Each of the 8 point defects in crystals that contain phosphorus in the table was calculated with PBEsol using Quantum ESPRESSO 7.5, and the columns give their defect formation energy and gap between filled and empty levels.

| crystal | crystal structure | defect | defect formation energy (eV) | gap between filled and empty levels (eV) |
|---|---|---|---|---|
| Ga5As3P2 | Imm2 | As-on-P antisite, cell of 30 atoms | 0.180 | 0.87 |
| GaAlP2 | R3m | Ga-on-Al antisite, cell of 28 atoms | 0.079 | 0.60 |
| Al2Ga2Sb3P | Amm2 | Ga-on-Al antisite (next to 2 P and 2 Sb), cell of 32 atoms | 0.204 | 0.02 |
| GaBP2 | P3m1 | B interstitial, cell of 37 atoms | 2.789 | 0.00 |
| Cd2AsP3 | C2 | As vacancy, cell of 23 atoms | 1.877 | 0.00 |
| Al4Ga2As5P | Cm | Al vacancy (site 4 of 4), cell of 35 atoms | 3.847 | 0.00 |
| GaIn2P3 | Imm2 | Ga vacancy, cell of 29 atoms | 4.292 | 0.00 |
| Ba2SrP2O8 | R-3m | Sr-on-Ba antisite, cell of 26 atoms | -0.006 | 5.46 |

There is a general tendency in the table for the defect formation energy to be lower when the gap between filled and empty levels is larger. The As-on-P antisite in Ga5As3P2 and the Ga-on-Al antisite in GaAlP2 show that the rule can fail. The gap between filled and empty levels is larger for the As-on-P antisite in Ga5As3P2 (0.87 eV) than for the Ga-on-Al antisite in GaAlP2 (0.60 eV), whereas the defect formation energy is higher for the As-on-P antisite in Ga5As3P2 (0.180 eV) than for the Ga-on-Al antisite in GaAlP2 (0.079 eV).